Selected crystals that contain vanadium and their calculated volume per atom and formation energy

Calculations with PBEsol in GPAW 26.7.0 provided the volume per atom and formation energy of the 14 crystals that contain vanadium collected in the following table.

\begin{tabular}{lrrr}
\hline
crystal & structure & volume per atom (Å³) & formation energy (eV/atom) \\
\hline
V3Ge4Sn & P-43m & 23.61 & 0.798 \\
ZrVSe4 & Pc & 21.22 & -0.861 \\
VAlGe2 & R3m & 18.07 & 0.350 \\
Hf2VRh & I4\_1/amd & 17.00 & -0.409 \\
TiVSi & R3m & 15.29 & -0.111 \\
ZrV3Rh12 & Im-3m & 13.77 & -0.463 \\
Ti3VSi8 & Amm2 & 13.68 & -0.588 \\
NbV2C & Cmcm & 11.63 & -0.405 \\
V2B & CdI2 type & 11.17 & -0.164 \\
Ta3V2WC6 & P-6 & 10.85 & -0.004 \\
TaVC2 & Imm2 & 10.29 & -0.156 \\
Ti2Ta2VN5 & P-6m2 & 9.82 & -1.398 \\
TaNbV2N4 & Pmm2 & 9.61 & -1.307 \\
VBC2 & P6\_3mc & 8.78 & 0.443 \\
\hline
\end{tabular}

No evident connection between the formation energy and the volume per atom can be discerned in these data.